# Table of elastic constant C44 and formation energy for crystals of space group R-3m

Below are 18 crystals of space group R-3m. Their elastic constant C44 and formation energy come from calculations with PET-MAD-S 1.6 in UPET.

```
crystal,C44 (GPa),formation energy (eV/atom)
Sc3AlN4,158,-1.998
Ti4NbN5,186,-1.824
Y4Te2Se,42,-1.431
TiNb4C2N3,158,-1.056
Zr2Nb2C3N,169,-1.002
MgZnSe2,30,-0.983
Ti2SiC,110,-0.831
Ca4GaSb,22,-0.711
TaNb6P7,74,-0.663
Ta4V3C7,202,-0.659
Rb2KAu3Sb2,7,-0.526
NbGaS4,21,-0.519
PtSn3S8,28,-0.514
Sn2SeS,40,-0.417
Li7Au2N3,25,-0.398
Ca4Li2CdAg,15,-0.193
ZnCdC2N4,23,-0.096
Zn6Sb3As,15,0.046
```

Crystals with a higher formation energy mostly have a lower elastic constant C44. This is a trend, not a strict rule. The trend does not hold for Ta4V3C7 and Y4Te2Se. Ta4V3C7 has a formation energy of -0.659 eV/atom and Y4Te2Se one of -1.431 eV/atom. Still, the elastic constant C44 of Ta4V3C7 is higher: 202 GPa against 42 GPa. The same happens with Sn2SeS and Ca4GaSb. Sn2SeS has a higher formation energy than Ca4GaSb, -0.417 eV/atom compared with -0.711 eV/atom. Its elastic constant C44 is higher, though: 40 GPa compared with 22 GPa. The mean formation energy is -1.237 eV/atom for the 3 crystals that contain titanium. It is -0.671 eV/atom for the other crystals.